Calculated density and volume per atom of crystals of two elements

For 11 crystals of two elements, the density and volume per atom given below were calculated at the EAM level using LAMMPS 22 Jul 2025. Mean atomic mass is included as a quantity fixed by the formula, independent of the calculations.

```json
[
  {"crystal": "AlNi", "structure": "Pmmn", "mean atomic mass (u)": 42.8, "density (g/cm³)": 5.81, "volume per atom (Å³)": 12.247},
  {"crystal": "ZrNi3", "structure": "P6_3/mmc", "mean atomic mass (u)": 66.8, "density (g/cm³)": 8.66, "volume per atom (Å³)": 12.819},
  {"crystal": "CuAg", "structure": "CsCl type", "mean atomic mass (u)": 85.7, "density (g/cm³)": 9.62, "volume per atom (Å³)": 14.788},
  {"crystal": "PdPt3", "structure": "I4/mmm", "mean atomic mass (u)": 172.9, "density (g/cm³)": 19.27, "volume per atom (Å³)": 14.898},
  {"crystal": "AlPt", "structure": "P2_13", "mean atomic mass (u)": 111.0, "density (g/cm³)": 12.05, "volume per atom (Å³)": 15.304},
  {"crystal": "NiAg4", "structure": "I4/m", "mean atomic mass (u)": 98.0, "density (g/cm³)": 10.11, "volume per atom (Å³)": 16.107},
  {"crystal": "Al7Cu", "structure": "P-6m2", "mean atomic mass (u)": 31.6, "density (g/cm³)": 3.22, "volume per atom (Å³)": 16.289},
  {"crystal": "W3Mo", "structure": "P4_2/mmc", "mean atomic mass (u)": 161.9, "density (g/cm³)": 16.21, "volume per atom (Å³)": 16.585},
  {"crystal": "Ti3Al", "structure": "Cu3Au type", "mean atomic mass (u)": 42.6, "density (g/cm³)": 4.14, "volume per atom (Å³)": 17.095},
  {"crystal": "Ta2W", "structure": "P4/mmm", "mean atomic mass (u)": 181.9, "density (g/cm³)": 17.61, "volume per atom (Å³)": 17.156},
  {"crystal": "MgAl", "structure": "P2/m", "mean atomic mass (u)": 25.6, "density (g/cm³)": 2.22, "volume per atom (Å³)": 19.218}
]
```

No clear relation between density and volume per atom is evident in this table. The relation used here is that density is the mean atomic mass per atom divided by the volume per atom. A factor of 1.6605 converts u per Å³ to g/cm³. For the 3 crystals that contain nickel, the volume per atom averages 13.724 Å³. The remaining crystals average 16.417 Å³.